Table of films with (001) faces that contain nitrogen with mean nearest-neighbour distance and surface energy

Here we collect mean nearest-neighbour distance and surface energy of 8 films with (001) faces that contain nitrogen, each value calculated with PET-OMAD-S using UPET.

| crystal | crystal structure | film | mean nearest-neighbour distance (Å) | surface energy (J/m²) |
|---|---|---|---|---|
| Hf3C2N(001) | Immm | 4.9 Å | 2.2223 | 4.221 |
| ScBN2(001) | C2/m | 14.6 Å | 1.6575 | 0.602 |
| Ti2N(001) | rutile | 6.0 Å | 1.9611 | 2.732 |
| Ti2NbN3(001) | I4/mmm | 19.4 Å | 2.0929 | 1.320 |
| Hf2Ti3N5(001) | Immm | 7.6 Å | 2.0917 | 2.796 |
| ZrTi4N5(001) | I4/m | 6.5 Å | 2.0622 | 1.303 |
| Hf2TiN3(001) | I4/mmm | 13.5 Å | 2.1478 | 1.153 |
| Hf3CN2(001) | I4/mmm | 20.7 Å | 2.2351 | 1.228 |

The surface energy does not follow the mean nearest-neighbour distance in any clear way here. The surface energy spans from 0.602 J/m² for ScBN2(001) to 4.221 J/m² for Hf3C2N(001).